Point defects in crystals that contain nitrogen: distance to the site's neighbours, substitution energy and density of states near the Fermi level

For 11 point defects in crystals that contain nitrogen, the table gives the distance to the site's neighbours, substitution energy and density of states near the Fermi level as calculated with PBEsol in the unnamed code.

\begin{tabular}{lrrrrr}
\hline
crystal & crystal structure & defect & mean distance to neighbours (Å) & substitution energy (eV) & DOS within 0.4 eV of the Fermi level (states/eV per atom) \\
\hline
Sc5InSbN5 & P3m1 & Zn-doped, cell of 36 atoms & 2.0678 & 4.10 & 0.167 \\
NbN & NiAs type & Al-doped, cell of 36 atoms & 2.1518 & 1.92 & 0.254 \\
TaN & WC type & P-doped, cell of 36 atoms & 2.3346 & 3.08 & 0.067 \\
Hf4InN3 & P6\_3/mmc & C-doped, cell of 48 atoms & 2.2303 & 1.26 & 0.238 \\
WN & wurtzite & Ga-doped, cell of 36 atoms & 2.0605 & 1.30 & 0.588 \\
WMoN2 & Pmc2\_1 & Sb-doped, cell of 32 atoms & 2.3422 & 5.18 & 0.386 \\
MoN & P6\_3/mmc & Ti-doped, −0.8\% biaxial strain in the (0001) plane, cell of 32 atoms & 2.1102 & -3.11 & 0.355 \\
Nb4CN2 & I-4m2 & P-doped, cell of 35 atoms & 2.3646 & 3.01 & 0.467 \\
TiMo3N4 & P-6m2 & Mn-doped, cell of 32 atoms & 2.1656 & 0.83 & 0.451 \\
ZrVN2 & P-3m1 & Nb-doped, −4.5\% biaxial strain in the (0001) plane, cell of 36 atoms & 2.2495 & -0.03 & 0.518 \\
Y4HfN5 & I4/m & S-doped, cell of 30 atoms & 2.5687 & 0.77 & 0.165 \\
\hline
\end{tabular}

In the table, Ga-doped WN has the highest density of states near the Fermi level, at 0.588 states/eV per atom, and P-doped TaN has the lowest density of states near the Fermi level, at 0.067 states/eV per atom. For these crystals, the distance to the site's neighbours gives no clear indication of the density of states near the Fermi level. The distance to the site's neighbours is almost equal for P-doped TaN and Sb-doped WMoN2, at 2.3346 Å and 2.3422 Å. Their density of states near the Fermi level differs clearly: 0.067 states/eV per atom against 0.386 states/eV per atom. The energies listed are those of neutral defects, where atoms are exchanged with the pure elements.